# Computed defect formation energy and gap between filled and empty levels for point defects in crystals that contain hafnium

The following table contains calculated defect formation energy and gap between filled and empty levels for 9 point defects in crystals that contain hafnium. The calculations were done with PBE in Quantum ESPRESSO 7.5.

\begin{tabular}{lrrrr}
\hline
crystal & crystal structure & defect & defect formation energy (eV) & gap between filled and empty levels (eV) \\
\hline
Zr2HfSiO8 & Cmm2 & Hf-on-Zr antisite (site 1 of 2), cell of 24 atoms & -0.4 & 2.60 \\
HfSiO4 & I-4m2 & Si-on-Hf antisite, +1\% biaxial strain in the (001) plane, cell of 24 atoms & 3.1 & 4.48 \\
ZrHfO4 & Pc & Hf interstitial, cell of 25 atoms & 5.0 & 0.27 \\
HfSiC2 & R3m & Si vacancy, cell of 27 atoms & 6.4 & 0.00 \\
BaSrHf2O6 & P4/mmm & O vacancy (site 1 of 2), cell of 29 atoms & 6.4 & 0.79 \\
Hf3TiO8 & C222 & O vacancy (site 2 of 3), cell of 35 atoms & 6.6 & 0.33 \\
Li2HfF6 & P-31m & Li vacancy, cell of 26 atoms & 7.3 & 0.00 \\
HfSn3O8 & Pmmm & Sn vacancy (site 1 of 3), cell of 23 atoms & 11.7 & 0.00 \\
ZrHf3O8 & P2/m & Hf vacancy (site 2 of 2), cell of 23 atoms & 17.0 & 0.00 \\
\hline
\end{tabular}

The lowest defect formation energy in this set is that of the Hf-on-Zr antisite in Zr2HfSiO8 (-0.4 eV), and the highest is that of the Hf vacancy in ZrHf3O8 (17.0 eV). Looking at the defect formation energies and gaps between filled and empty levels together, a higher defect formation energy is mostly accompanied by a smaller gap between filled and empty levels. For the O vacancy in BaSrHf2O6 and the Hf interstitial in ZrHfO4, the trend is reversed: the O vacancy in BaSrHf2O6 has the higher defect formation energy of the two (6.4 eV and 5.0 eV), but the gap between filled and empty levels of the O vacancy in BaSrHf2O6 (0.79 eV) is larger than that of the Hf interstitial in ZrHfO4 (0.27 eV). The 3 crystals that contain silicon have a mean defect formation energy of 3.0 eV, compared with 9.0 eV for the others. The defect energies are for neutral defects, taking the pure elements as the source and sink of exchanged atoms.